Calculated Debye temperature, bulk modulus and formation energy for crystals that contain tantalum

Below are the Debye temperature, bulk modulus and formation energy of 9 crystals that contain tantalum. All values were calculated with SevenNet-0 using SevenNet 0.13.0.

```
crystal       structure  elastic Debye temperature (K)  bulk modulus (GPa)  formation energy (eV/atom)
TiTaAl2            Pmmm                            251              143.18                     -0.3718
TaVSi2Ge2            C2                            363              160.94                     -0.3195
Ta2V2Si4AsP3       I4mm                            322              166.31                     -0.5189
TiTaW2             P4mm                            161              200.74                     -0.1922
TaCrC2             R-3m                            459              254.07                     -0.2244
TiTa2Nb2MoN6        P-6                            366              256.27                     -0.8603
Ta6CN2            P-31m                            321              274.29                     -0.8068
Ti2Ta2NbVC6        Amm2                            580              300.41                     -0.6887
TaNb5N6            Imm2                            610              321.89                     -0.9970
```

With 321.89 GPa, TaNb5N6 has the highest bulk modulus listed, while TiTaAl2 has the lowest at 143.18 GPa. Crystals with a higher Debye temperature mostly have a higher bulk modulus as well. Compared with TiTaW2, TaVSi2Ge2 has the higher Debye temperature (363 K against 161 K), yet its bulk modulus, at 160.94 GPa against 200.74 GPa, is lower. Similarly, the Debye temperature of TaCrC2 (459 K) is higher than that of Ta6CN2 (321 K), and yet the bulk modulus of TaCrC2, 254.07 GPa, is lower than the 274.29 GPa of Ta6CN2. The 3 crystals that contain niobium have a mean bulk modulus of 292.86 GPa, the others one of 199.92 GPa. Close in Debye temperature (363 K and 366 K), TaVSi2Ge2 and TiTa2Nb2MoN6 are clearly apart in bulk modulus (160.94 GPa and 256.27 GPa).